For 13 crystals that contain oxygen, the band gaps were calculated with PBEsol, using SIESTA, and are summarised in the table. Relaxation of the structures had been carried out beforehand with HSE06. The mean atomic mass follows directly from the formula of each crystal and is not a calculated result.

| crystal | band gap (eV) | mean atomic mass (u) |
|---|---|---|
| NaFeBi2O6 (R3) | 0.000 | 59.3 |
| HfO2 (P4_2/nmc) | 4.608 | 70.2 |
| Ba2LaTaO6 (R-3) | 3.611 | 69.1 |
| Li3NbO4 (I-43m) | 4.016 | 22.2 |
| HfSiO4 (I4_1/amd) | 5.226 | 45.1 |
| NbBiO4 (P2/c) | 2.168 | 61.0 |
| SrNiO2 (Cmcm) | 0.211 | 44.6 |
| YNbO4 (I4_1/a) | 3.874 | 41.0 |
| HfTiO4 (I4_1md) | 2.366 | 48.4 |
| Li3BiO4 (I-43m) | 1.281 | 36.7 |
| CaNiO2 (Cmcm) | 0.228 | 32.7 |
| Ba3CdO4 (Amm2) | 0.164 | 73.5 |
| Ba3PbO4 (Amm2) | 1.789 | 85.4 |

A clear connection between the band gap and the mean atomic mass is not apparent in these data. Values of the band gap range from 0.000 eV for NaFeBi2O6 to 5.226 eV for HfSiO4.